Calculations with PBE in VASP 6.6.1 gave the effective hole mass and maximum zone-centre phonon frequency without LO shift shown here. The set covers 13 crystals of space group R3m.

| crystal | hole mass (mₑ) | max. phonon at Γ, no LO shift (cm⁻¹) |
|---|---|---|
| Ga5As4P | 0.067 | 345 |
| ZnCdTe2 | 0.152 | 165 |
| GeSnTeSe | 0.166 | 165 |
| CsGeBr3 | 0.188 | 174 |
| Al4SbAs2P | 0.259 | 423 |
| GaCuPCl | 0.356 | 385 |
| ZnPbTe2 | 0.430 | 165 |
| MgZn3CdO5 | 0.607 | 601 |
| BaCaSO | 0.699 | 313 |
| ZrSiC2 | 0.825 | 749 |
| MgTiO3 | 1.524 | 708 |
| KBrO3 | 1.911 | 759 |
| MgAlInO4 | 2.646 | 686 |

ZrSiC2 and KBrO3 nearly match in maximum zone-centre phonon frequency without LO shift (749 cm⁻¹, 759 cm⁻¹). In effective hole mass they are well apart (0.825 mₑ, 1.911 mₑ). A higher maximum zone-centre phonon frequency without LO shift usually goes with a larger effective hole mass in this table. Compare Ga5As4P and ZnPbTe2. Ga5As4P has the higher maximum zone-centre phonon frequency without LO shift, 345 cm⁻¹ against 165 cm⁻¹. Its effective hole mass, 0.067 mₑ, is still smaller than the 0.430 mₑ of ZnPbTe2.

Not every crystal here is known to be makeable. Some exist only on paper. These calculations do not settle that question.